### On the band gap and electron affinity of sheets that contain selenium

In this table you will find 10 sheets that contain selenium. I computed their band gap and electron affinity with HSEsol, running VASP. I should add that the structures themselves were relaxed earlier with PBE, not with the method used for these values.

| crystal | band gap (eV) | electron affinity (eV) |
|---|---|---|
| As4SeS5 | 3.07 | 3.5 |
| As2Se3 | 2.56 | 3.5 |
| InCuSe2 | 2.05 | 4.1 |
| HfPtSe4 | 1.56 | 4.5 |
| ZrPtSe4 | 1.48 | 4.6 |
| Bi2Se2S | 1.41 | 5.1 |
| Sc2Te2Se | 1.41 | 4.4 |
| Bi2Se3 | 1.37 | 5.1 |
| Sc2Sb2Te3SeS2 | 1.19 | 4.5 |
| MnPtSe2S2 | 0.60 | 5.4 |

If I compare two crystals from the table, the one with the larger band gap more often than not has the smaller electron affinity. Not every pair fits. For Bi2Se2S and Sc2Sb2Te3SeS2 the band gap is 1.41 eV and 1.19 eV, the electron affinity 5.1 eV and 4.5 eV, so Bi2Se2S has the larger electron affinity in spite of its larger band gap. If we sort the table by band gap, MnPtSe2S2 comes at one end with 0.60 eV and As4SeS5 at the other with 3.07 eV.